Calculations with PET-OMAD-S in UPET gave the Young's modulus and Debye temperature shown below for 12 crystals of three elements.

```
crystal,structure,Young's modulus (GPa),elastic Debye temperature (K)
K3AgBr4,Pm-3m,21.76,161.09
NaGaS2,I-42d,36.82,259.24
Mg3TeS2,P3m1,40.65,260.53
Zr3Nb2Al3,P6_3/mcm,117.69,342.51
TiAl2Ag,P4/mmm,134.13,406.92
Pd6Si2Ge,P-6,153.99,329.81
Ti4Al3Ga,Cmmm,158.08,491.26
Sc3AlN4,Imm2,199.19,657.53
W3SiO8,Immm,236.82,464.63
Nb4CN2,I4/mmm,309.55,555.67
Hf3Ta2N5,C2/m,328.06,440.47
B2PN,Cm,422.35,1194.14
```

The Young's modulus ranges from 21.76 GPa for K3AgBr4 to 422.35 GPa for B2PN. As a rule, the Debye temperature is higher for the crystals whose Young's modulus is higher. One exception is Hf3Ta2N5 against Sc3AlN4: Hf3Ta2N5 has the higher Young's modulus (328.06 GPa against 199.19 GPa), yet its Debye temperature is lower (440.47 K against 657.53 K). For the 4 crystals that contain nitrogen, the mean Young's modulus is 314.79 GPa, compared with 112.49 GPa for the others.